We calculated elastic constant C12, shear modulus, elastic constant C11 and elastic constant C33 for 6 crystals that contain copper with HISS, using the unnamed plane-wave code. The table gives the results.

```
crystal,structure,C12 (GPa),shear modulus (GPa),C11 (GPa),C33 (GPa)
LaCuO2,P6_3/mmc,71.0,31,172.44,218.4
ScCu,CsCl type,57.7,49,158.45,164.8
Sr2NiCuP2,P-6m2,71.6,43,149.79,126.8
Sr2NiCuAs2,P-6m2,68.1,38,135.00,105.9
Sr2NiCuSb2,P-6m2,63.2,29,110.54,81.2
MgCu2SiSe4,I-42m,56.2,27,91.15,81.1
```

The highest elastic constant C33 is found for LaCuO2 and the lowest elastic constant C33 for MgCu2SiSe4, at 218.4 GPa and 81.1 GPa. Without exception, the crystals stand in the same order whether sorted by elastic constant C11 or by elastic constant C33.